## Maximum atomic spin moment, degree of spin polarisation near the Fermi level and density of states near the Fermi level for a set of crystals that contain cobalt

Below are calculated maximum atomic spin moment, degree of spin polarisation near the Fermi level and density of states near the Fermi level for 9 crystals that contain cobalt. The calculations used LDA and ran in GPAW. Before these calculations, the structures had been relaxed with r2SCAN. Unlike the other values, the mean atomic mass is fixed by the formula alone.

```
crystal             max. spin moment of an atom (μB)  mean atomic mass (u)  degree of spin polarisation (%)  DOS within 0.2 eV of the Fermi level (states/eV per atom)
Co7Ni (Pmm2)                                    1.62                    59                             59.3                                                        0.9
In2Co3Bi2 (C2/m)                                1.21                   118                             40.7                                                        1.0
CaCo2As2 (I4/mmm)                               0.59                    62                              4.3                                                        0.7
CsCoCl3 (P6_3/mmc)                              2.39                    60                             99.9                                                        0.9
Ba2CoMoO6 (Fm-3m)                               2.55                    53                             99.5                                                        0.4
Co2Sn (P6_3/mmc)                                0.98                    79                             59.1                                                        1.8
CoRu (NiAs type)                                1.08                    80                             12.4                                                        1.5
Co4PtGe (P-6m2)                                 1.58                    84                             54.8                                                        1.3
Co6NiIr (P-6m2)                                 1.56                    76                             14.3                                                        1.1
```

- In most cases, the crystal with the higher degree of spin polarisation near the Fermi level also has the larger maximum atomic spin moment.
- Not every crystal fits. Co2Sn has a higher degree of spin polarisation near the Fermi level than Co6NiIr, 59.1 % against 14.3 %. Yet its maximum atomic spin moment is smaller, 0.98 μB against 1.56 μB.
- The maximum atomic spin moment ranges from 0.59 μB for CaCo2As2 up to 2.55 μB for Ba2CoMoO6.